This table collects calculated mean nearest-neighbour distance and band gap for 9 single layers. The calculations were carried out in VASP 6.6.1 with r2SCAN+D3(BJ).

| crystal | mean nearest-neighbour distance (Å) | band gap (eV) |
|---|---|---|
| La2CIBrN | 2.2944 | 0.0 |
| Cu2TeS | 2.3604 | 0.0 |
| Ga6TeSe5 | 2.4586 | 2.3 |
| Tl2O | 2.5337 | 1.2 |
| HfSnS4 | 2.5435 | 0.7 |
| NbRhTe2Se2 | 2.5748 | 0.2 |
| Hf3Te2Se3S | 2.6653 | 0.3 |
| AlSb | 2.7799 | 0.0 |
| BiSbTe2S | 2.9247 | 1.4 |

Knowing the band gap of a crystal in this table does not say much about its mean nearest-neighbour distance.